This table covers 9 crystals of the CsCl type. It gives their lattice parameter a and formation energy, calculated with r2SCAN. The program was the unnamed code. The mean atomic mass is taken directly from the formula.

```
crystal  a (Å)  formation energy (eV/atom)  mean atomic mass (u)
ZrOs     3.273                      -0.638                 140.7
AgBr     3.566                      -0.368                  93.9
VRu      2.986                      -0.283                  76.0
AlAu     3.182                      -0.235                 112.0
TaPd     3.210                       0.029                 143.7
AuPt     3.202                       0.119                 196.0
ZrTa     3.434                       0.249                 136.1
NiW      2.977                       0.398                 121.3
TlP      3.553                       0.619                 117.7
```

Of all entries, AgBr has the largest lattice parameter a: 3.566 Å. At the other end is NiW, with 2.977 Å. There is no clear link between the lattice parameter a and the formation energy in these data.